## Formation energy, density, mean nearest-neighbour distance and maximum atomic spin moment of crystals that contain vanadium

Calculations with PBEsol in the unnamed code gave the formation energy, density, mean nearest-neighbour distance and maximum atomic spin moment of the 6 crystals that contain vanadium listed here.

| crystal | structure | formation energy (eV/atom) | density (g/cm³) | mean nearest-neighbour distance (Å) | max. spin moment of an atom (μB) |
|---|---|---|---|---|---|
| ZrHfNbVO8 | I-4 | -2.9806 | 7.04 | 1.94 | 1.317 |
| Cs4V2S5 | Cm | -0.8919 | 3.01 | 2.63 | 1.421 |
| NbVO4 | I4_1md | -2.5671 | 5.34 | 1.95 | 1.285 |
| VPbB2O6 | R-3 | -2.1775 | 5.64 | 1.55 | 0.814 |
| Mg14VGa | Amm2 | 0.0703 | 2.26 | 3.04 | 2.527 |
| Zr4VCr2N7 | C2/m | -1.3303 | 6.89 | 2.13 | 2.235 |

The calculated density was highest for ZrHfNbVO8 (7.04 g/cm³) and lowest for Mg14VGa (2.26 g/cm³). Formation energy and density tended to move in opposite directions: where the formation energy was higher, the density was mostly lower. One exception was Zr4VCr2N7: its formation energy was higher than that of NbVO4 (-1.3303 eV/atom against -2.5671 eV/atom), yet its density was higher (6.89 g/cm³ against 5.34 g/cm³).